Calculated outward shift of the neighbours, gap between filled and empty levels and maximum shift of a host atom of point defects in crystals that contain sulfur

Listed: 6 point defects in crystals that contain sulfur, with their outward shift of the neighbours, gap between filled and empty levels and maximum shift of a host atom from PBE+D3(BJ) calculations in Quantum ESPRESSO 7.5.

| crystal | crystal structure | defect | mean outward shift of neighbours (Å) | gap between filled and empty levels (eV) | max. shift of a host atom (Å) |
|---|---|---|---|---|---|
| Bi4Te3S3 | R3m | Bi vacancy (site 3 of 4), cell of 29 atoms | 0.26 | 0.00 | 0.9 |
| SnS2 | P6_3mc | Sn-on-S antisite (site 1 of 2), cell of 24 atoms | 0.07 | 0.00 | 0.6 |
| CuBiSCl2 | Cmcm | Bi-on-S antisite, cell of 30 atoms | 0.35 | 0.00 | 0.8 |
| SnSeS | P3m1 | S vacancy (site 2 of 4), cell of 35 atoms | 0.06 | 0.39 | 0.6 |
| In4Se3S | P3m1 | S vacancy, cell of 31 atoms | -0.26 | 0.41 | 0.3 |
| Ga2In2Se3S | R3m | Ga-on-In antisite (site 1 of 2), cell of 32 atoms | -0.14 | 0.43 | 0.2 |

Average gap between filled and empty levels of the 3 crystals that contain selenium: 0.41 eV. Of the others: 0.00 eV. In most cases, the crystal with the larger maximum shift of a host atom has the smaller gap between filled and empty levels.